The following 14 crystals that contain silicon were calculated with PET-OMat-S in UPET 0.3.1, and the table reports their elastic constant C44 and transverse speed of sound. The mean atomic mass column follows from the formula of each crystal and is included for reference.

\begin{tabular}{lrrr}
\hline
crystal & mean atomic mass (u) & C44 (GPa) & transverse speed of sound (km/s) \\
\hline
Si4GeC5 (R3m) & 24.50 & 150 & 6.79 \\
Si4SnC5 (I-4) & 29.11 & 197 & 6.06 \\
NbSi2C3 (P3m1) & 30.85 & 71 & 4.88 \\
Co3RuSi3Ge (R3) & 54.34 & 96 & 3.52 \\
TiCoNiSi3 (R3m) & 41.62 & 66 & 3.46 \\
CoNiMoSi3 (R3m) & 49.64 & 77 & 3.25 \\
RhSi (P2\_13) & 65.50 & 94 & 3.16 \\
Hf3SiN4 (Pm-3m) & 77.45 & 57 & 2.88 \\
NbSiBi (P4/nmm) & 109.99 & 96 & 2.86 \\
Mn2ReSi (Heusler) & 81.04 & 114 & 2.75 \\
NbWSi2 (R-3m) & 83.23 & 112 & 2.75 \\
LaCu2Si (R-3m) & 73.52 & 29 & 2.37 \\
NiRu3Si8 (R-3m) & 48.88 & 42 & 2.28 \\
Si3GeSn2 (P3m1) & 65.72 & 23 & 2.27 \\
\hline
\end{tabular}

Among the crystals listed, Si4GeC5 has the highest transverse speed of sound, at 6.79 km/s, while Si3GeSn2 has the lowest, at 2.27 km/s. In general, the mean atomic mass falls as the transverse speed of sound rises, though not in every case.

A case that does not fit is the comparison of Hf3SiN4 (transverse speed of sound 2.88 km/s, mean atomic mass 77.45 u) with NiRu3Si8 (transverse speed of sound 2.28 km/s, mean atomic mass 48.88 u), where the higher transverse speed of sound is accompanied by a higher mean atomic mass. Likewise, NbSiBi has a higher transverse speed of sound than Si3GeSn2 (2.86 km/s and 2.27 km/s, respectively), but a higher mean atomic mass (109.99 u and 65.72 u). A mean transverse speed of sound of 5.91 km/s is found for the 3 crystals that contain carbon, against 2.87 km/s for all other entries.